Maximum shift of a host atom and defect formation energy for point defects in crystals that contain silicon

This page collects calculated maximum shift of a host atom and defect formation energy for 8 point defects in crystals that contain silicon. The calculations used MACE-MPA-0 as implemented in MACE.

```
crystal,crystal structure,defect,max. shift of a host atom (Å),defect formation energy (eV)
Si2GeN4,P2_1/m,"Ge interstitial, cell of 29 atoms",0.07,3.9
ZrTaNb2Si8,C222,"Si vacancy (next to 3 Nb, 9 Si and 2 Zr), cell of 35 atoms",0.16,1.6
Si2Ge4SnPb,I-4,"Si interstitial, cell of 33 atoms",0.14,1.8
SiGe2SnO8,P2,"Si-on-Ge antisite (site 1 of 2), cell of 24 atoms",0.10,-2.7
TaSi2,P6_422,"Ta vacancy, cell of 26 atoms",0.12,3.4
Co4Si3Ge,R3,"Si-on-Co antisite (next to 6 Co, 1 Ge and 6 Si), cell of 32 atoms",0.21,2.9
VCoSi,half-Heusler,"Si-on-V antisite, cell of 24 atoms",0.01,0.6
Si2GeSn,R3m,"Sn vacancy, cell of 51 atoms",0.64,1.1
```

At the two ends of the maximum shift of a host atom range are the Sn vacancy in Si2GeSn, with 0.64 Å, and the Si-on-V antisite in VCoSi, with 0.01 Å. The maximum shift of a host atom varies without a clear pattern when the crystals are ordered by defect formation energy. All defects are treated as neutral. Defect energies refer to exchange of atoms with the pure elements.